**Table of crystals that contain niobium: mean nearest-neighbour distance and density**

With PET-OMat-S in UPET, the mean nearest-neighbour distance and density were calculated for 9 crystals that contain niobium. The results are listed in the table. No calculation gives the mean atomic mass. It is read from the formula.

\begin{tabular}{lrrrr}
\hline
crystal & structure & mean atomic mass (u) & mean nearest-neighbour distance (Å) & density (g/cm³) \\
\hline
Hf2TaNbC4 & Pmmm & 84.9 & 2.232 & 11.1 \\
Hf2NbN3 & P-3m1 & 82.0 & 2.231 & 11.9 \\
NbMnGa2 & Pmn2\_1 & 71.8 & 2.664 & 7.8 \\
TaNb3N4 & R-3m & 64.5 & 2.209 & 9.7 \\
NbMo2N3 & P-6m2 & 54.5 & 2.188 & 8.7 \\
Nb4CN3 & P-3m1 & 53.2 & 2.209 & 7.8 \\
Ti3TaNb2C6 & P2/m & 48.5 & 2.185 & 7.5 \\
TaNbZnO6 & P4\_2nm & 48.4 & 2.012 & 6.7 \\
TaNb3N4O4 & P1 & 48.3 & 2.039 & 7.3 \\
\hline
\end{tabular}

Crystals with a higher mean atomic mass mostly have a higher density as well. This is a tendency, not a strict rule. Against this tendency, the density of NbMnGa2 (7.8 g/cm³) is lower than that of NbMo2N3 (8.7 g/cm³), although NbMnGa2 has a higher mean atomic mass (71.8 u against 54.5 u).

NbMnGa2 is less dense than NbMo2N3, although its atoms are heavier. This is explained by the room they take up. The volume per atom is 15.275 Å³ for NbMnGa2, against 10.403 Å³ for NbMo2N3. Since density is mean atomic mass divided by volume per atom, the larger volume accounts for the difference. The density ranges from 6.7 g/cm³ for TaNbZnO6 to 11.9 g/cm³ for Hf2NbN3.